## Mean nearest-neighbour distance and density of crystals of two elements

The table lists mean nearest-neighbour distance and density for 13 crystals of two elements, calculated with AM05 in Quantum ESPRESSO. Unlike the other columns, the mean atomic mass is fixed by the formula alone.

```
crystal               mean atomic mass (u)  mean nearest-neighbour distance (Å)  density (g/cm³)
Mg2Si (antifluorite)                    26                                2.740            2.010
SiS2 (Fd-3m)                            31                                2.111            1.321
Si5Sn (P-3m1)                           43                                2.400            3.269
TeO2 (P4_12_12)                         53                                1.913            5.903
YMg (CsCl type)                         57                                3.268            3.499
SrCa (P4/mmm)                           64                                4.037            2.230
Zr2C (CdI2 type)                        65                                2.282            6.360
WN (WC type)                            99                                2.181           16.341
Hf2C (CdI2 type)                       123                                2.257           12.682
AuSb2 (fluorite)                       147                                2.934            9.408
CdAu (CsCl type)                       155                                2.875           14.038
GePb3 (P-4m2)                          174                                2.830            7.889
Au2Pb (cubic Laves)                    200                                2.972           15.897
```

On the whole, the density is higher for crystals whose mean atomic mass is higher. An exception: GePb3 has a higher mean atomic mass than WN (174 u against 99 u), yet its density is lower (7.889 g/cm³ against 16.341 g/cm³). More volume per atom makes GePb3 less dense than WN even though its atoms are heavier. The volumes per atom are 36.53 Å³ and 10.05 Å³. A further exception is SrCa compared with TeO2. The mean atomic mass of SrCa (64 u) is higher than that of TeO2 (53 u), but its density (2.230 g/cm³) is lower than that of TeO2 (5.903 g/cm³). The lower density of SrCa despite its heavier atoms comes from the room they occupy: 47.54 Å³ per atom, against 14.97 Å³ for TeO2.